**Change in volume per atom, density of states near the Fermi level and distance to the site's neighbours of point defects in crystals that contain carbon**

For 11 point defects in crystals that contain carbon, the table reports the change in volume per atom, density of states near the Fermi level and distance to the site's neighbours, computed at the PBEsol level in Quantum ESPRESSO 7.5.

| crystal | crystal structure | defect | change in volume (%) | DOS within 0.4 eV of the Fermi level (states/eV per atom) | mean distance to neighbours (Å) |
|---|---|---|---|---|---|
| GaMo2C | P6_3/mmc | 12.5% N | −0.2 | 0.58 | 2.09 |
| Ti6CN5 | P2/m | 8.33% V | −0.8 | 0.40 | 2.10 |
| Zr2NbCN2 | Imm2 | 25% O | 0.7 | 0.39 | 2.36 |
| Ti4CN3 | R-3m | O-doped, cell of 32 atoms | −0.2 | 0.38 | 2.17 |
| Ti3CN2 | P-3m1 | 16.7% Mo | 0.7 | 0.36 | 2.16 |
| TiTaC2 | R-3m | Nb-doped, cell of 28 atoms | 0.0 | 0.29 | 2.21 |
| TiTa7Al2C6 | P3m1 | 5.56% N | −0.1 | 0.28 | 2.19 |
| Zr2Hf2C3N | R-3m | Cl-doped, cell of 32 atoms | 2.1 | 0.25 | 2.49 |
| HfTiC2 | C2/m | 25% Nb | 1.0 | 0.19 | 2.23 |
| Hf3TiC4 | Cmmm | Zr-doped, cell of 32 atoms | 1.5 | 0.15 | 2.30 |
| Si5C | P-6m2 | 3.33% B | −3.1 | 0.14 | 1.67 |

As a tendency, the change in volume per atom is larger for crystals whose distance to the site's neighbours is larger. One case that departs from this is TiTa7Al2C6 with 5.56% N, whose distance to the site's neighbours of 2.19 Å exceeds the 2.16 Å of Ti3CN2 with 16.7% Mo, while its change in volume per atom of −0.1 % is smaller than the 0.7 % of Ti3CN2 with 16.7% Mo. Averaged over the 3 crystals that contain hafnium, the change in volume per atom is 1.5 %, while the remaining crystals average −0.4 %.